# Computed substitution energy, density of states near the Fermi level and distance to the site's neighbours: point defects in crystals that contain carbon

Below are substitution energy, density of states near the Fermi level and distance to the site's neighbours of 6 point defects in crystals that contain carbon. All values were calculated with HSE06 in the unnamed code.

```
crystal,crystal structure,defect,substitution energy (eV),DOS within 0.4 eV of the Fermi level (states/eV per atom),mean distance to neighbours (Å)
TaSi4C5,P3m1,"Ga-doped, cell of 40 atoms",-0.3,0.04,2.03
Zr2Al4C5,R-3m,"B-doped, cell of 33 atoms",2.7,0.17,2.08
Ta2GaC,P6_3/mmc,"Zn-doped, cell of 32 atoms",0.4,0.29,2.96
Ta2Nb4C3,Cm,"Mo-doped, cell of 27 atoms",0.8,0.26,2.15
V2GaC,P6_3/mmc,"Si-doped, cell of 32 atoms",0.0,0.39,2.76
Nb2C,CdI2 type,"Si-doped, cell of 27 atoms",3.4,0.34,2.36
```

The density of states near the Fermi level is highest for Si-doped V2GaC, at 0.39 states/eV per atom, and lowest for Ga-doped TaSi4C5, at 0.04 states/eV per atom. Where the density of states near the Fermi level is higher, the distance to the site's neighbours is usually larger too. An exception: Si-doped V2GaC has a higher density of states near the Fermi level than Zn-doped Ta2GaC (0.39 states/eV per atom against 0.29 states/eV per atom), while its distance to the site's neighbours is smaller (2.76 Å against 2.96 Å).

All defects are neutral, and their energies are for atoms exchanged with the pure elements.